Calculated work function, mean nearest-neighbour distance and density of states near the Fermi level of films that contain tantalum

The table below lists the work function, mean nearest-neighbour distance and density of states near the Fermi level of 11 films that contain tantalum, all calculated with PBEsol in the unnamed plane-wave code.

```
crystal             crystal structure                     film  work function (eV)  mean nearest-neighbour distance (Å)  DOS within 0.2 eV of the Fermi level (states/eV per atom)
HfTaNbC3(11-20)                  P3m1                    9.5 Å               3.820                                2.164                                                        0.3
Y4TaN5(110)                        I4                   15.8 Å               2.202                                2.212                                                        0.3
TaMo3N4(010)                     C2/m                    4.3 Å               4.031                                2.079                                                        0.6
Ta18Al19Ge2(10-11)                  –  13 Å, Ge at the surface               3.996                                2.626                                                        0.6
Ta2N(10-10)                     P-31m                    9.1 Å               4.069                                2.091                                                        0.7
Ta6Al7(10-11)                    R-3m                    4.4 Å               4.194                                2.581                                                        0.8
Ta7Si2C5(11-20)                     –  11 Å, Si at the surface               4.851                                2.269                                                        0.8
TaWMoP3(11-20)                   P3m1                    6.5 Å               4.489                                2.405                                                        0.9
Ta2NbWMo2(010)                   Cmm2                    6.9 Å               4.829                                2.723                                                        1.0
Ta4W(100)                           –   7 Å, Ta at the surface               4.086                                2.702                                                        1.0
Ta4WMo5(110)                   P4/mmm                    4.5 Å               4.617                                2.607                                                        1.4
```

The 4 crystals that contain tungsten have a mean density of states near the Fermi level of 1.1 states/eV per atom, while the others average 0.6 states/eV per atom. As a rule, though not without exceptions, the crystals whose density of states near the Fermi level is higher are also those whose work function is larger. You can see an exception in Ta4W(100) and Ta7Si2C5(11-20): Ta4W(100) has the higher density of states near the Fermi level of the two, 1.0 states/eV per atom compared with 0.8 states/eV per atom, and still its work function (4.086 eV) is smaller than that of Ta7Si2C5(11-20) (4.851 eV).